I calculated the transverse speed of sound and elastic constant C11 of 15 crystals of two elements with TPSS, using VASP, and collect the results in the table below.

| crystal | structure | transverse speed of sound (km/s) | C11 (GPa) |
|---|---|---|---|
| ZrN | rock salt | 4.63 | 563 |
| GaP | zinc blende | 3.60 | 128 |
| HfN | rock salt | 3.44 | 625 |
| GaAs | zinc blende | 2.85 | 103 |
| AlSb | zinc blende | 2.68 | 79 |
| InP | zinc blende | 2.59 | 87 |
| NaCl | rock salt | 2.55 | 44 |
| SnSe | rock salt | 2.20 | 134 |
| InAs | zinc blende | 2.15 | 72 |
| SnTe | rock salt | 2.10 | 123 |
| NaBr | rock salt | 1.89 | 38 |
| BaCl2 | fluorite | 1.89 | 52 |
| CdSe | zinc blende | 1.66 | 68 |
| KI | rock salt | 1.35 | 21 |
| BaI2 | fluorite | 1.30 | 37 |

The transverse speed of sound ranges from 1.30 km/s for BaI2 to 4.63 km/s for ZrN. On the whole, the elastic constant C11 rises with the transverse speed of sound: where the transverse speed of sound is higher, the elastic constant C11 is mostly higher too. The trend breaks down for GaAs relative to SnSe. Its transverse speed of sound is higher, at 2.85 km/s against 2.20 km/s, but its elastic constant C11 is lower, at 103 GPa against 134 GPa.